## Computed volumes per atom of selected crystals that contain germanium

The following entries cover 12 crystals that contain germanium. Their volumes per atom are calculated values, obtained with PBEsol in GPAW 26.7.0. The mean atomic mass is not a calculated result but follows directly from the formula.

| crystal | structure | mean atomic mass (u) | volume per atom (Å³) |
|---|---|---|---|
| ScAuGe | half-Heusler | 105 | 19.855 |
| GeTe | P6_3/mmc | 100 | 32.321 |
| TaVSiGe | Pmm2 | 83 | 14.915 |
| HfTiCu2Ge2 | Cmcm | 83 | 15.037 |
| NiPdGe2 | P2_1/m | 78 | 14.517 |
| GeAs2Te2S2 | Cm | 77 | 25.300 |
| SrAl3Ge3Pb2H3 | R3 | 67 | 18.731 |
| Ti4Si3Ge | P2/m | 44 | 14.588 |
| CaGeN2 | I-42d | 35 | 13.121 |
| Si8Ge3C5 | I-4m2 | 31 | 13.788 |
| Ge2CN4 | Aea2 | 30 | 14.815 |
| Si3Ge3N8 | R3 | 30 | 10.547 |

At one end of the range stands GeTe, with a volume per atom of 32.321 Å³. At the other stands Si3Ge3N8, with 10.547 Å³. On the whole, the volume per atom is larger where the mean atomic mass is higher. Compared with GeAs2Te2S2, TaVSiGe has the higher mean atomic mass (83 u against 77 u) and yet the smaller volume per atom (14.915 Å³ against 25.300 Å³). The 3 crystals that contain nitrogen have a mean volume per atom of 12.828 Å³, against 18.784 Å³ for the others. With a mean atomic mass of 78 u, NiPdGe2 nearly matches GeAs2Te2S2 (77 u). Its volume per atom of 14.517 Å³, however, is clearly different from the 25.300 Å³ of GeAs2Te2S2.